Results for crystals of space group Fm-3m that contain oxygen: minimum optical phonon frequency and lattice parameter a

This entry records minimum optical phonon frequency and lattice parameter a of 13 crystals of space group Fm-3m that contain oxygen. The values were calculated with MACE-MPA-0+D3(BJ), using MACE 0.3.16.

| crystal | min. optical phonon at Γ (cm⁻¹) | a (Å) |
|---|---|---|
| Ba2TaAlO6 | 137.02 | 8.00 |
| Ba2TiSiO6 | 123.83 | 7.79 |
| Ba2SnPbO6 | −108.68 | 8.48 |
| SrTi2PbO6 | −122.26 | 7.87 |
| Sr2YFeO6 | −141.74 | 8.11 |
| SrTi2SnO6 | −154.44 | 7.84 |
| SrCaTi2O6 | −170.14 | 7.78 |
| Sr2SnPbO6 | −199.44 | 8.35 |
| RbLiTa2O6 | −232.24 | 8.00 |
| KLaSn2O6 | −234.09 | 8.13 |
| NaLiTa2O6 | −239.40 | 7.91 |
| TiCd2SiO6 | −240.35 | 7.43 |
| Ca2SnPbO6 | −252.85 | 8.27 |

Sorting by minimum optical phonon frequency gave no clear order in lattice parameter a. In minimum optical phonon frequency, the table spanned −252.85 cm⁻¹ (Ca2SnPbO6) to 137.02 cm⁻¹ (Ba2TaAlO6).

Where the table showed a negative phonon frequency, that frequency was in fact imaginary, and the structure was not stable in this form. It remains open from these calculations whether all the crystals can be made. Several are only hypothetical.